Table of mean nearest-neighbour distance and band gap for films that contain oxygen

Calculated quantities: mean nearest-neighbour distance and band gap. Set: 8 films that contain oxygen. Method: r2SCAN. Program: unnamed code.

\begin{tabular}{lrrrr}
\hline
crystal & crystal structure & film & mean nearest-neighbour distance (Å) & band gap (eV) \\
\hline
Li2O(010) & Pnma & 9.3 Å & 1.880 & 3.0 \\
ThHfSi2O8(100) & I-4m2 & 6.9 Å & 1.726 & 4.6 \\
Co3Pd2PtSO5(100) & – & 13 Å, S at the surface & 1.926 & 0.0 \\
Cu2O(111) & Pn-3m & 12.2 Å & 1.833 & 0.7 \\
SiO2(001) & rutile & 9.4 Å & 1.711 & 3.4 \\
HfO2(110) & P2\_1/c & 3.6 Å & 1.979 & 4.5 \\
Ba2Sr2P2O(100) & I4/mmm & 9.6 Å & 2.777 & 0.9 \\
RuO2(110) & Pa-3 & 3.4 Å & 1.871 & 0.0 \\
\hline
\end{tabular}

The values of mean nearest-neighbour distance and band gap in the table are not related in a clear way. The mean nearest-neighbour distance is almost equal for Li2O(010) (1.880 Å) and RuO2(110) (1.871 Å). The band gap, however, differs clearly: 3.0 eV against 0.0 eV.